Using Quantum ESPRESSO 7.5 with LDA, the mean nearest-neighbour distance, density and minimum direct gap were calculated for 16 crystals that contain phosphorus. The table below shows what came out. The mean atomic mass is given for reference. It follows from the formula and is not something the calculations produce.

| crystal | structure | mean nearest-neighbour distance (Å) | mean atomic mass (u) | density (g/cm³) | minimum direct gap (eV) |
|---|---|---|---|---|---|
| Li3P | P6_3/mmc | 2.4166 | 12.9 | 1.57 | 1.993 |
| Na3P | P6_3/mmc | 2.8192 | 25.0 | 1.90 | 0.513 |
| CaBe2P2 | P-3m1 | 2.3262 | 24.0 | 2.63 | 1.261 |
| LiPN2 | I-42d | 1.7382 | 16.5 | 3.02 | 4.421 |
| Al2AsP | R3m | 2.3754 | 40.0 | 3.13 | 2.119 |
| Al3InP4 | P-4m2 | 2.3743 | 40.0 | 3.15 | 1.423 |
| SrP | P-62m | 2.6459 | 59.3 | 3.70 | 1.028 |
| B3AsP2 | I-4m2 | 1.9687 | 28.2 | 3.91 | 0.997 |
| AlIn2P3 | Imm2 | 2.4044 | 58.3 | 4.21 | 1.300 |
| Ba2PCl | R-3m | 3.1585 | 85.3 | 4.33 | 0.846 |
| CsBa2PBr2 | P-6m2 | 3.2849 | 99.7 | 4.52 | 1.173 |
| In3BP4 | P-43m | 2.2109 | 59.9 | 4.82 | 0.999 |
| Ga2AsP | I-42d | 2.3611 | 61.3 | 4.90 | 1.159 |
| RuP4 | P-1 | 2.1995 | 45.0 | 4.95 | 1.315 |
| CaCd2P2 | P-3m1 | 2.6412 | 65.4 | 5.19 | 0.877 |
| GePbAsP | R3m | 2.4167 | 96.4 | 5.73 | 0.376 |

Among these crystals, the density is highest for GePbAsP, where it reaches 5.73 g/cm³. It is lowest for Li3P, at 1.57 g/cm³. There is a tendency in the table: where the mean atomic mass is higher, the density is usually higher as well. It is a tendency, not a strict law, so some crystals may not follow it.

One exception is given by Ba2PCl and RuP4, with values of mean atomic mass of 85.3 u and 45.0 u and values of density of 4.33 g/cm³ and 4.95 g/cm³. Here the crystal with the higher mean atomic mass, Ba2PCl, has the lower density. Why is Ba2PCl the less dense of the two, even though its atoms are heavier? The answer is the room they take up. The volume per atom is 32.700 Å³ for Ba2PCl, against 15.091 Å³ for RuP4. Density is the mean atomic mass divided by the volume per atom, so the extra room more than makes up for the heavier atoms.